The table holds the formation energy and mean nearest-neighbour distance of 16 crystals of space group Cm. All values are my own calculations with LDA, run in SIESTA.

```
crystal        formation energy (eV/atom)  mean nearest-neighbour distance (Å)
Zr2Se3S                            −1.526                                 2.59
AlGaIn2Sb2As2                      −0.192                                 2.55
Ga4Sb3As                           −0.159                                 2.54
Cd2SeS                             −0.608                                 2.54
MoSnS4                             −0.588                                 2.43
Nb2WMoS8                           −1.211                                 2.41
CaCu2SnSe3S                        −0.643                                 2.40
Ga4SbAsP2                          −0.276                                 2.39
Al3Se2S                            −0.814                                 2.37
AlGa2InP4                          −0.374                                 2.37
TaWO3                              −2.416                                 2.04
SiGe5C4                             0.424                                 2.00
AlIn3N4                            −0.691                                 1.99
Al2B2SbN3                          −0.805                                 1.68
Al2B2AsN3                          −0.799                                 1.63
Al2B2PN3                           −0.874                                 1.61
```

As far as I can tell, the mean nearest-neighbour distance and the formation energy vary independently in this table. The 4 crystals that contain gallium have a mean formation energy of −0.250 eV/atom, the others one of −0.879 eV/atom.